# Minimum optical phonon frequency, maximum zone-centre phonon frequency without LO shift and minimum direct gap of crystals that contain zinc from calculation

Collected here are the minimum optical phonon frequency, maximum zone-centre phonon frequency without LO shift and minimum direct gap of 9 crystals that contain zinc. None of the values is taken from experiment, since each was obtained in a PBEsol calculation with VASP 6.6.1.

| crystal | structure | min. optical phonon at Γ (cm⁻¹) | max. phonon at Γ, no LO shift (cm⁻¹) | minimum direct gap (eV) |
|---|---|---|---|---|
| TiZnO3 | R3c | 123.01 | 764.52 | 2.87 |
| HfZnN2 | R-3m | 57.25 | 630.85 | 2.58 |
| MgZnTe2 | P6_3mc | 22.66 | 287.78 | 1.27 |
| HfZnCu2S4 | I-42m | 59.75 | 369.95 | 1.24 |
| Mg2ZnCdS4 | C2/m | 75.82 | 305.87 | 1.23 |
| ZnCdSeS | Pmc2_1 | 35.77 | 282.56 | 0.95 |
| Mg2ZnHg2Te5 | Cm | 23.57 | 260.79 | 0.67 |
| ZnAu2SiS4 | I-4 | −25.73 | 468.05 | 0.61 |
| ZnCd5Te4Se2 | P3m1 | 19.38 | 189.75 | 0.26 |

Crystals with a higher minimum optical phonon frequency tend to have a larger minimum direct gap as well, although the trend is not strict. An exception to the trend appears when Mg2ZnCdS4 is compared with HfZnN2. The minimum optical phonon frequency of Mg2ZnCdS4, 75.82 cm⁻¹, is higher than that of HfZnN2, 57.25 cm⁻¹, and still its minimum direct gap is smaller, 1.23 eV against 2.58 eV. The same kind of deviation also occurs for ZnCdSeS relative to MgZnTe2, where a higher minimum optical phonon frequency (35.77 cm⁻¹ versus 22.66 cm⁻¹) is accompanied by a minimum direct gap that is smaller (0.95 eV versus 1.27 eV).

For the phonon frequencies tabulated below, a negative sign marks an imaginary frequency. Such a frequency signals that the structure, in the form used for the calculation, is not stable.